### Crystals of space group I2_12_12_1: volume per atom, density, lattice parameter b and band gap

This table covers 6 crystals of space group I2_12_12_1. For each, it gives the volume per atom, density, lattice parameter b and band gap. We calculated them with LDA in VASP.

| crystal | volume per atom (Å³) | density (g/cm³) | b (Å) | band gap (eV) |
|---|---|---|---|---|
| InCuSeS | 21.8 | 5.522 | 5.575 | 0.0 |
| GaAgSeS | 21.8 | 5.488 | 5.800 | 0.6 |
| CdGeAsP | 23.1 | 5.227 | 5.819 | 0.3 |
| ZnSiSbAs | 23.7 | 5.092 | 5.789 | 0.3 |
| ZnGeAsP | 20.5 | 4.937 | 5.510 | 0.8 |
| Al3GaSb4 | 28.6 | 4.635 | 6.114 | 0.9 |

Crystals with a larger volume per atom mostly have a larger lattice parameter b as well. An exception is ZnSiSbAs. Its volume per atom of 23.7 Å³ is larger than the 21.8 Å³ of GaAgSeS. Its lattice parameter b of 5.789 Å is smaller than the 5.800 Å of GaAgSeS. The smallest lattice parameter b belongs to ZnGeAsP (5.510 Å). The largest belongs to Al3GaSb4 (6.114 Å).